Listed here are 15 crystals that contain tin together with their density, Fermi velocity, density of states near the Fermi level and volume per atom, as calculated in VASP at the OFR2 level.

```
crystal,structure,density (g/cm³),mean Fermi velocity (×10⁵ m/s),DOS within 0.2 eV of the Fermi level (states/eV per atom),volume per atom (Å³)
V2Sn,I4/mmm,7.897,3.23,0.66,15.461
Fe3Sn,Cu3Au type,8.898,3.46,0.66,13.355
TiPd2Sn,Heusler,9.664,3.60,0.60,16.299
ScPd2Sn,Heusler,9.080,5.12,0.47,17.213
MnPt2Sn,Heusler,14.450,7.23,0.47,16.198
LuPd2Sn,Heusler,11.557,5.81,0.43,18.194
LiInSn,half-Heusler,5.990,10.92,0.43,22.222
AuSn,R-3m,11.708,13.48,0.43,22.385
MnPd2Sn,Heusler,10.073,7.23,0.42,15.928
InNiSn,half-Heusler,8.394,9.49,0.36,19.269
InCuSn,half-Heusler,7.852,11.26,0.36,20.942
InAuSn,half-Heusler,9.971,10.71,0.33,23.897
MnAg2Sn,Heusler,9.034,7.89,0.29,17.893
MnAu2Sn,Heusler,13.008,8.79,0.28,18.113
Cu3Sn,I4/mmm,9.293,9.88,0.23,13.819
```

Crystals with a higher density of states near the Fermi level generally have a lower Fermi velocity, though not without exception. Compare AuSn and MnAg2Sn: the density of states near the Fermi level is higher for AuSn (0.43 states/eV per atom as opposed to 0.29 states/eV per atom), yet the Fermi velocity of AuSn is higher, at 13.48 ×10⁵ m/s against 7.89 ×10⁵ m/s.